The table below gives lattice parameter a and density for 11 crystals with the rock-salt structure that contain sulfur, calculated with SCAN using GPAW. The mean atomic mass in the table is not a result of the calculations. It follows directly from the formula.

| crystal | a (Å) | mean atomic mass (u) | density (g/cm³) |
|---|---|---|---|
| CaS | 5.6898 | 36.07 | 2.6 |
| GeS | 5.3842 | 52.34 | 4.5 |
| YS | 5.5177 | 60.48 | 4.8 |
| LaS | 5.8856 | 85.48 | 5.6 |
| SrS | 6.0372 | 59.84 | 3.6 |
| MgS | 5.1979 | 28.18 | 2.7 |
| PbS | 5.9517 | 119.63 | 7.5 |
| SnS | 5.8027 | 75.38 | 5.1 |
| CdS | 5.4412 | 72.23 | 6.0 |
| ScS | 5.2079 | 38.51 | 3.6 |
| ZnS | 5.0506 | 48.72 | 5.0 |

SrS has the largest lattice parameter a in the table, at 6.0372 Å. The smallest lattice parameter a belongs to ZnS, at 5.0506 Å. As a rule, the lattice parameter a is larger where the mean atomic mass is higher. This is a tendency, not a strict law. Compare GeS with CaS. Although GeS has the higher mean atomic mass (52.34 u, against 36.07 u), its lattice parameter a of 5.3842 Å is smaller than the 5.6898 Å of CaS. Down one group of the periodic table, with everything else unchanged, the lattice parameter a rises step by step: MgS 5.1979 Å, CaS 5.6898 Å, SrS 6.0372 Å.